For 7 crystals that contain indium, the mean nearest-neighbour distance, minimum optical phonon frequency, maximum zone-centre phonon frequency without LO shift and basal-plane lattice thermal conductivity at 300 K were calculated with PBEsol using the unnamed plane-wave code. The results are tabulated below.

<table>
<tr><th>crystal</th><th>mean nearest-neighbour distance (Å)</th><th>min. optical phonon at Γ (cm⁻¹)</th><th>max. phonon at Γ, no LO shift (cm⁻¹)</th><th>basal-plane lattice thermal conductivity at 300 K (W/(m K))</th></tr>
<tr><td>GaIn2N3 (I-4m2)</td><td>2.0633</td><td>101.67</td><td>608.04</td><td>80</td></tr>
<tr><td>Sc3GaInN5 (R3m)</td><td>2.2144</td><td>85.80</td><td>641.81</td><td>9</td></tr>
<tr><td>Ga5InN6 (P3m1)</td><td>1.9572</td><td>61.14</td><td>716.85</td><td>110</td></tr>
<tr><td>AlGaIn4N6 (P3m1)</td><td>2.0309</td><td>50.63</td><td>744.72</td><td>61</td></tr>
<tr><td>InCuSe2 (P-4m2)</td><td>2.4506</td><td>50.45</td><td>206.59</td><td>9</td></tr>
<tr><td>AlGaIn2P4 (R3m)</td><td>2.4051</td><td>46.09</td><td>436.74</td><td>36</td></tr>
<tr><td>AlIn5As2P4 (P3m1)</td><td>2.4301</td><td>26.54</td><td>445.97</td><td>13</td></tr>
</table>

In most cases, a crystal with a larger mean nearest-neighbour distance showed a lower maximum zone-centre phonon frequency without LO shift. Sc3GaInN5 and GaIn2N3 were one exception. Although Sc3GaInN5 had the larger mean nearest-neighbour distance (2.2144 Å, against 2.0633 Å for GaIn2N3), its maximum zone-centre phonon frequency without LO shift of 641.81 cm⁻¹ was higher than the 608.04 cm⁻¹ of GaIn2N3. The mean nearest-neighbour distance ranged from 1.9572 Å for Ga5InN6 up to 2.4506 Å for InCuSe2.